For 10 crystals of space group Cm that contain nitrogen I computed the band gaps with WC. The calculations were carried out in FLEUR MaX-R8.1, and the table summarizes the results. I took the crystal structures from earlier relaxations performed with PBE. The mean atomic mass is given for reference and comes from the chemical formula, not from any calculation.

```
crystal	mean atomic mass (u)	band gap (eV)
Sc2AlGaIn2N6	42	1.639
ZrNb2WN4	65	0.000
Ta2NbN3	83	0.000
ScAlInN3	38	1.672
YGa4InN6	47	1.276
YSc3Al2N6	30	0.560
ZrNb2MoN4	54	0.000
YSc4AlN6	32	0.164
YAl2In3N6	48	0.819
W4MoN5	90	0.000
```

The 4 crystals that contain indium have a mean band gap of 1.351 eV, compared with 0.121 eV for the remaining ones. Crystals with a higher mean atomic mass tend to have a smaller band gap, although the trend is not strict. The trend breaks down for Sc2AlGaIn2N6 relative to YSc3Al2N6. Its mean atomic mass is higher, at 42 u against 30 u, but its band gap is larger, at 1.639 eV against 0.560 eV.